# Computed effective hole mass, elastic constant C12, elastic constant C11 and shear modulus of crystals that contain aluminium

r2SCAN+rVV10 calculations in the unnamed plane-wave code gave the effective hole mass, elastic constant C12, elastic constant C11 and shear modulus listed here for 11 crystals that contain aluminium.

```
crystal,hole mass (mₑ),C12 (GPa),C11 (GPa),shear modulus (GPa)
TaNbAl2Pb4O12 (I4/mmm),0.48,123.9,358.48,114.9
TaAlPb2O6 (Fm-3m),0.46,141.0,308.64,104.2
Al3As2P (P3m1),0.30,51.2,153.46,46.7
SrHfAl2O6 (P4/mmm),1.74,152.7,394.94,151.2
HfAl2PbO6 (P4/mmm),0.47,167.9,379.80,137.8
MgHfAl2O6 (P4/mmm),1.76,116.2,441.65,133.0
YAlO3 (cubic perovskite),0.75,129.3,418.68,157.8
Al4Se3S (P3m1),0.54,28.7,104.66,19.3
CaHfAl2O6 (P4/mmm),0.82,133.7,421.08,152.1
ScAlGa2O6 (P-6m2),0.79,250.5,299.07,58.9
AlGa2In2P5 (I-4m2),0.25,32.5,150.02,44.5
```

Where the elastic constant C11 was higher, the shear modulus was mostly higher too. The comparison of MgHfAl2O6 with SrHfAl2O6 ran the other way. With 441.65 GPa against 394.94 GPa, MgHfAl2O6 had the higher elastic constant C11, yet its shear modulus of 133.0 GPa was lower than the 151.2 GPa of SrHfAl2O6. Crystals that contain oxygen, 8 in all, averaged 126.2 GPa in shear modulus, against 36.8 GPa for the remaining ones.